# A table of distance to the site's neighbours, density of states near the Fermi level and change in volume per atom for point defects in crystals that contain carbon

This table covers 13 point defects in crystals that contain carbon. For each, it gives the distance to the site's neighbours, density of states near the Fermi level and change in volume per atom, calculated with PBEsol in Quantum ESPRESSO.

| crystal | crystal structure | defect | mean distance to neighbours (Å) | DOS within 0.4 eV of the Fermi level (states/eV per atom) | change in volume (%) |
|---|---|---|---|---|---|
| Ti2CN | R-3m | S-doped, cell of 28 atoms | 2.31 | 0.33 | 3.865 |
| Zr2HfCN2 | P-3m1 | S-doped, cell of 24 atoms | 2.45 | 0.30 | 2.890 |
| Ta2C | CdI2 type | P-doped, cell of 27 atoms | 2.33 | 0.32 | 2.621 |
| Hf4CN3 | R-3m | 16.7% B | 2.33 | 0.28 | 2.404 |
| HfTiC | Cmmm | Zr-doped, cell of 24 atoms | 2.24 | 0.62 | 1.788 |
| Nb2CN | P-6m2 | 5.56% Sb | 2.42 | 0.47 | 1.597 |
| HfC | I4/mmm | 6.25% P, +1% biaxial strain in the (001) plane | 2.44 | 0.16 | 1.207 |
| Hf2Nb2Mo2C5 | Cm | 16.7% W | 2.16 | 0.35 | −0.005 |
| Si5C | I-4m2 | N-doped, cell of 30 atoms | 2.05 | 0.14 | −0.144 |
| Hf3TiC4 | Pmmm | W-doped, cell of 32 atoms | 2.22 | 0.20 | −0.247 |
| VMnCS | P3m1 | 12.5% N | 2.11 | 0.72 | −0.388 |
| CrW2MoC4 | Pmm2 | 25% Re | 2.17 | 0.21 | −0.732 |
| Ti3WC4 | R-3m | 16.7% V | 2.10 | 0.34 | −1.441 |

In most cases, a larger distance to the site's neighbours goes with a larger change in volume per atom. HfC with 6.25% P and S-doped Ti2CN go against this trend. The distance to the site's neighbours of HfC with 6.25% P is larger (2.44 Å against 2.31 Å). Yet its change in volume per atom is smaller: 1.207 % against 3.865 %. The 4 crystals that contain nitrogen have a mean change in volume per atom of 2.689 %. The others have a mean of 0.295 %. For change in volume per atom, S-doped Ti2CN stands at the top with 3.865 %. Ti3WC4 with 16.7% V stands at the bottom with −1.441 %.